**The density, mean nearest-neighbour distance and maximum atomic spin moment of crystals that contain hydrogen**

The table below holds 8 crystals that contain hydrogen. Its columns give the density, mean nearest-neighbour distance and maximum atomic spin moment. The values come from calculations with PBE in Quantum ESPRESSO. These results do not tell us which crystals can be made. Some of the crystals exist only on paper.

\begin{tabular}{lrrrr}
\hline
crystal & structure & density (g/cm³) & mean nearest-neighbour distance (Å) & max. spin moment of an atom (μB) \\
\hline
FeH4Cl2O2 & C2/m & 2.25 & 1.383 & 3.350 \\
CaLiTiH6 & F-43m & 1.61 & 1.935 & 0.495 \\
MnH4BrClO2 & Cm & 2.49 & 1.410 & 4.114 \\
BaLiTiH6 & F-43m & 2.66 & 2.008 & 0.547 \\
LiFeH4 & Cmmm & 2.40 & 1.639 & 1.432 \\
Ni2H & R-3m & 8.26 & 1.831 & 0.229 \\
FeHSe2 & Pnnm & 6.23 & 1.887 & 0.821 \\
CoH4BrClO2 & Cm & 2.71 & 1.389 & 2.436 \\
\hline
\end{tabular}

- The range of the maximum atomic spin moment runs from 0.229 μB for Ni2H to 4.114 μB for MnH4BrClO2.
- A larger mean nearest-neighbour distance usually means a smaller maximum atomic spin moment in this table. The link is a tendency, not an exact one.
- One exception is BaLiTiH6 against Ni2H. BaLiTiH6 has the larger mean nearest-neighbour distance (2.008 Å against 1.831 Å). Yet its maximum atomic spin moment is larger: 0.547 μB against 0.229 μB.
- MnH4BrClO2 and CoH4BrClO2 are a useful pair. They share nearly the same mean nearest-neighbour distance (1.410 Å and 1.389 Å). Yet their maximum atomic spin moment is clearly different (4.114 μB and 2.436 μB).
- Consider the 3 crystals that contain chlorine. Their maximum atomic spin moment averages 3.300 μB. For all other crystals, the average is 0.705 μB.